For this exercise we computed the effective electron mass, band gap and effective hole mass of 7 crystals that contain bromine with r2SCAN, using VASP 6.6.1, and collected the results in the following table. The structures entering these calculations come from an earlier relaxation with PBE.

```
crystal       structure  electron mass (mₑ)  band gap (eV)  hole mass (mₑ)
Li4BrCl3           Cmmm                0.47           6.33           0.928
Li5Br4Cl         I4/mmm                0.38           5.93           1.323
K5Br4Cl          I4/mmm                0.41           5.00           1.797
Na5Br4Cl         I4/mmm                0.35           4.95           1.335
Na6IBrO2         P4/mmm                0.32           2.49           1.624
Ag3I2Br           P-3m1                0.19           1.36           0.496
Cs2Sn2Br3Cl3       P4mm                0.17           0.86           0.085
```

On the whole, the band gap rises along with the effective electron mass: where the effective electron mass is larger, the band gap is usually larger too. You can see an exception in K5Br4Cl and Li5Br4Cl: K5Br4Cl has the larger effective electron mass of the two, 0.41 mₑ compared with 0.38 mₑ, and still its band gap (5.00 eV) is smaller than that of Li5Br4Cl (5.93 eV). A useful series is Li5Br4Cl 5.93 eV, Na5Br4Cl 4.95 eV, K5Br4Cl 5.00 eV. Only one element changes, moving down a group, but the band gap neither rises nor falls all the way.